## Calculated electron affinity, band gap and ionisation energy of films with (010) faces that contain oxygen

We report the electron affinity, band gap and ionisation energy of 9 films with (010) faces that contain oxygen. The values were obtained from PBEsol calculations in VASP 6.6.1. The crystal structures had been relaxed beforehand with a different method, PBE.

| crystal | crystal structure | film | electron affinity (eV) | band gap (eV) | ionisation energy (eV) |
|---|---|---|---|---|---|
| SnO2(010) | – | 12 Å, O at the surface | 6.429 | 0.867 | 7.30 |
| GeSnO4(010) | Cmmm | 10.0 Å | 6.417 | 0.811 | 7.23 |
| ZnWO4(010) | P2/c | 17.5 Å | 4.433 | 2.787 | 7.22 |
| SnSiO4(010) | Cmmm | 16.3 Å | 5.878 | 1.323 | 7.20 |
| TaAlO4(010) | Pbcn | 17.1 Å | 3.834 | 3.174 | 7.01 |
| SiGeN2O(010) | Cc | 5.7 Å | 4.463 | 1.939 | 6.40 |
| LiPbIO(010) | C2/m | 10.1 Å | 3.174 | 2.566 | 5.74 |
| NaAlO2(010) | Pna2_1 | 10.6 Å | 2.735 | 2.955 | 5.69 |
| ZrHfO4(010) | Pmmn | 5.4 Å | 2.331 | 2.596 | 4.93 |

On the whole, the electron affinity and the band gap move in opposite directions, with a larger electron affinity mostly matching a smaller band gap. A departure from this pattern appears for TaAlO4(010) and ZrHfO4(010). The electron affinity is larger for TaAlO4(010) (3.834 eV) than for ZrHfO4(010) (2.331 eV), yet the band gap is larger for TaAlO4(010) (3.174 eV) than for ZrHfO4(010) (2.596 eV). Of all crystals listed, TaAlO4(010) has the largest band gap (3.174 eV), while GeSnO4(010) has the smallest band gap (0.811 eV).